This table brings together 7 films that contain carbon and their ionisation energy, surface energy, electron affinity and minimum direct gap. The numbers come from r2SCAN+rVV10 calculations run in the unnamed plane-wave code.

\begin{tabular}{lrrrrrr}
\hline
crystal & crystal structure & film & ionisation energy (eV) & surface energy (J/m²) & electron affinity (eV) & minimum direct gap (eV) \\
\hline
KCSN(010) & Pbcm & 16.4 Å & 6.19 & 0.304 & 1.6 & 4.62 \\
K2PtC2(11-20) & P-3m1 & 10.4 Å & 2.26 & 0.481 & 1.5 & 0.74 \\
MgCN2(11-20) & P6\_3/mmc & 6.5 Å & 5.64 & 0.938 & 1.8 & 3.89 \\
SiGe2Pb3C6(10-10) & P31m & 5.2 Å & 4.68 & 1.115 & 4.5 & 0.20 \\
Si3PbC4(11-20) & P3m1 & 8.1 Å & 4.36 & 1.452 & 4.0 & 0.42 \\
SiC2(11-20) & P3m1 & 5.9 Å & 5.22 & 1.822 & 4.7 & 0.71 \\
WSiC2(11-20) & P3m1 & 4.6 Å & 4.92 & 2.418 & 4.6 & 0.37 \\
\hline
\end{tabular}

If you sort the crystals by surface energy, the minimum direct gap generally falls as you go, if not at every single step. Not all crystals follow this pattern. The surface energy is higher for SiC2(11-20) (1.822 J/m²) than for SiGe2Pb3C6(10-10) (1.115 J/m²), whereas the minimum direct gap of SiC2(11-20) (0.71 eV) is larger than that of SiGe2Pb3C6(10-10) (0.20 eV).